Crystals of space group Amm2: volume per atom, lattice parameter c and lattice parameter b

For 6 crystals of space group Amm2, the volume per atom, lattice parameter c and lattice parameter b were calculated with PBE+D3 in VASP 6.6.1, and the results are collected in the table.

| crystal | volume per atom (Å³) | c (Å) | b (Å) |
|---|---|---|---|
| SnH5CN2Cl3 | 16.44 | 7.973 | 8.22 |
| MgZn2CdO4 | 13.82 | 8.316 | 7.93 |
| SnH5CBr3N2 | 17.74 | 8.441 | 8.21 |
| SnH5CI3N2 | 20.98 | 8.935 | 8.74 |
| Ga4AsP3 | 21.10 | 11.045 | 7.82 |
| Zn3CdTe4 | 29.98 | 12.440 | 8.79 |

The lattice parameter c generally follows the volume per atom. A larger volume per atom usually comes with a larger lattice parameter c, though not in every case. SnH5CN2Cl3 and MgZn2CdO4 go against this tendency. The volume per atom of SnH5CN2Cl3 is larger (16.44 Å³ against 13.82 Å³), while its lattice parameter c is smaller: 7.973 Å against 8.316 Å. A similar volume per atom does not guarantee a similar lattice parameter c. SnH5CI3N2 (20.98 Å³) and Ga4AsP3 (21.10 Å³) are close in volume per atom, yet their lattice parameter c is 8.935 Å and 11.045 Å. Among these crystals, the volume per atom is largest for Zn3CdTe4 and smallest for MgZn2CdO4, at 29.98 Å³ and 13.82 Å³ respectively.